Table contents: density, volume per atom and band gap of 11 crystals that contain rubidium, from PBEsol calculations performed with GPAW. Unlike the other columns, the mean atomic mass follows from the chemical formula rather than from calculation.

```
crystal	mean atomic mass (u)	density (g/cm³)	volume per atom (Å³)	band gap (eV)
RbTi2PCl6 (P4/mmm)	42.5	3.0	23.278	0.000
CsRbGeI6 (F-43m)	116.9	4.9	39.529	0.000
RbMo3Te3 (P6_3/m)	108.0	6.6	27.154	0.000
RbZr2PCl6 (P4/mmm)	51.2	3.4	24.749	0.000
RbHf2PCl6 (P4/mmm)	68.6	4.7	24.128	0.000
CsRbGe2I6 (P4/mmm)	112.5	4.6	40.279	0.312
CsRbSnI5F (Imm2)	110.1	4.4	41.211	0.496
Rb2CuAuO4 (Amm2)	61.9	5.0	20.622	0.587
Rb2TeBr6 (Fm-3m)	86.4	4.2	34.095	1.815
RbK3Na4Se4 (P-43m)	50.9	2.6	32.323	1.976
Rb2NaScF6 (Fm-3m)	35.3	3.7	15.779	7.062
```

The data show a general trend of mean atomic mass rising with volume per atom. RbK3Na4Se4 deviates from this trend: its volume per atom (32.323 Å³) exceeds that of RbHf2PCl6 (24.128 Å³), yet its mean atomic mass (50.9 u) is lower than that of RbHf2PCl6 (68.6 u). Moving down the group, the volume per atom varies non-monotonically (RbTi2PCl6 23.278 Å³, RbZr2PCl6 24.749 Å³, RbHf2PCl6 24.128 Å³). Among the listed crystals, volume per atom is largest for CsRbSnI5F (41.211 Å³) and smallest for Rb2NaScF6 (15.779 Å³).

These calculations do not establish whether all of these crystals can be synthesised. Some are known only as computed structures.